Calculated elastic constant C11, band gap, elastic constant C13 and maximum zone-centre phonon frequency without LO shift of 10 crystals that contain calcium. Method PBE, program unnamed.

```json
[
  {"crystal": "SrCaGe2O6 (P4/mmm)", "C11 (GPa)": 283.9, "band gap (eV)": 0.16, "C13 (GPa)": 98, "max. phonon at Γ, no LO shift (cm⁻¹)": 730.77},
  {"crystal": "Ca2ZrTiO6 (P4/mmm)", "C11 (GPa)": 283.2, "band gap (eV)": 2.41, "C13 (GPa)": 83, "max. phonon at Γ, no LO shift (cm⁻¹)": 830.64},
  {"crystal": "CaBe3O4 (I-42m)", "C11 (GPa)": 267.6, "band gap (eV)": 4.88, "C13 (GPa)": 131, "max. phonon at Γ, no LO shift (cm⁻¹)": 704.68},
  {"crystal": "SrCaO2 (R-3m)", "C11 (GPa)": 173.1, "band gap (eV)": 3.41, "C13 (GPa)": 52, "max. phonon at Γ, no LO shift (cm⁻¹)": 435.55},
  {"crystal": "Ca3BAsO3 (P6_3/mmc)", "C11 (GPa)": 147.8, "band gap (eV)": 2.22, "C13 (GPa)": 28, "max. phonon at Γ, no LO shift (cm⁻¹)": 1255.03},
  {"crystal": "BaCaGa4P4 (P-3m1)", "C11 (GPa)": 117.6, "band gap (eV)": 0.00, "C13 (GPa)": 29, "max. phonon at Γ, no LO shift (cm⁻¹)": 298.07},
  {"crystal": "CaTiTeO2 (P3m1)", "C11 (GPa)": 115.0, "band gap (eV)": 0.00, "C13 (GPa)": 61, "max. phonon at Γ, no LO shift (cm⁻¹)": 549.38},
  {"crystal": "Ca4BiPO (I4mm)", "C11 (GPa)": 99.9, "band gap (eV)": 1.08, "C13 (GPa)": 23, "max. phonon at Γ, no LO shift (cm⁻¹)": 352.97},
  {"crystal": "CaAg4Bi2 (R-3m)", "C11 (GPa)": 93.3, "band gap (eV)": 0.00, "C13 (GPa)": 30, "max. phonon at Γ, no LO shift (cm⁻¹)": 144.72},
  {"crystal": "CaZnPI (R3m)", "C11 (GPa)": 88.3, "band gap (eV)": 1.60, "C13 (GPa)": 0, "max. phonon at Γ, no LO shift (cm⁻¹)": 285.66}
]
```

Where maximum zone-centre phonon frequency without LO shift is higher, elastic constant C11 is mostly higher as well. Against the trend, Ca3BAsO3 has a higher maximum zone-centre phonon frequency without LO shift than SrCaGe2O6, 1255.03 cm⁻¹ against 730.77 cm⁻¹, while its elastic constant C11 of 147.8 GPa is lower than the 283.9 GPa of SrCaGe2O6. Averaged over the 7 crystals that contain oxygen, maximum zone-centre phonon frequency without LO shift is 694.15 cm⁻¹. The remaining crystals average 242.82 cm⁻¹.

PBE band gaps typically fall short of measured ones.